## On the density of states near the Fermi level and surface energy of films with (110) faces

In this table you will find 10 films with (110) faces. I computed their density of states near the Fermi level and surface energy with PBE, running VASP.

| crystal | crystal structure | film | DOS within 0.2 eV of the Fermi level (states/eV per atom) | surface energy (J/m²) |
|---|---|---|---|---|
| Nb6C5(110) | C2/m | 9.1 Å | 0.52 | 2.704 |
| Ca(110) | fcc | 5.8 Å | 1.62 | 0.534 |
| NbNiSi(110) | half-Heusler | 8.0 Å | 0.47 | 1.782 |
| NaYInAg(110) | P4mm | 7.7 Å | 0.74 | 0.638 |
| NiSi(110) | P2_13 | 9.6 Å | 0.43 | 0.982 |
| Pt3Ir(110) | P4/mmm | 7.9 Å | 1.62 | 2.008 |
| Al2Cu(110) | Immm | 11.3 Å | 0.36 | 0.713 |
| LiGa2Pd(110) | Heusler | 6.6 Å | 0.39 | 0.757 |
| Al2RhRu(110) | P4/mmm | 6.4 Å | 0.75 | 2.122 |
| Hf2CN(110) | P4/mmm | 6.9 Å | 0.24 | 1.572 |

Here surface energy and density of states near the Fermi level do not follow each other in any obvious way.